Calculations with LDA in SIESTA give the density of states near the Fermi level and net spin moment per atom of 17 films that contain iron, collected in the table. Before the calculations, each crystal structure was relaxed with PBEsol.

```
crystal        crystal structure                     film  DOS within 0.2 eV of the Fermi level (states/eV per atom)  net moment per atom (μB)
FeCoB(110)                  Fmmm                    3.5 Å                                                        0.9                     1.064
MnFe2(001)                  Fmmm                    6.0 Å                                                        1.5                     1.653
KMnFeAs2(110)               Cmme                    4.9 Å                                                        0.8                     0.850
FeNiB(010)                  Ima2                    7.5 Å                                                        0.9                     0.779
Fe3Ni2Pt(100)               Cmmm                    5.4 Å                                                        1.0                     1.716
Fe3Ni(110)                 Fm-3m                    7.9 Å                                                        1.1                     2.146
FeNi3(111)            Cu3Au type                    8.1 Å                                                        0.9                     1.167
Fe2MoB4(001)                Immm                   12.5 Å                                                        0.6                     0.294
FeCoNi(11-20)               P3m1                    3.7 Å                                                        1.4                     1.735
NbFeCoSi(110)              F-43m                    4.1 Å                                                        0.9                     0.000
FePd(11-20)                 R-3m                    5.3 Å                                                        0.9                     1.638
Fe2NiPt(110)                Pmmm                    6.3 Å                                                        0.9                     1.673
Fe2Ni(110)                  Cmme                    3.5 Å                                                        1.1                     2.037
ZnCrFeCo(110)              F-43m                    4.1 Å                                                        1.3                     1.544
FeRh(110)                      –  10 Å, Fe at the surface                                                        1.0                     2.083
FeNi(10-10)                 R-3m                    5.7 Å                                                        1.2                     1.704
Fe2SnSb3(010)                  –  13 Å, Sn at the surface                                                        0.7                     0.241
```

A larger net spin moment per atom mostly goes with a higher density of states near the Fermi level. FeRh(110) departs from this trend: its net spin moment per atom of 2.083 μB exceeds the 1.653 μB of MnFe2(001), yet its density of states near the Fermi level of 1.0 states/eV per atom is lower than the 1.5 states/eV per atom of MnFe2(001). With 2.146 μB, Fe3Ni(110) shows the largest net spin moment per atom. NbFeCoSi(110) shows the smallest, with 0.000 μB.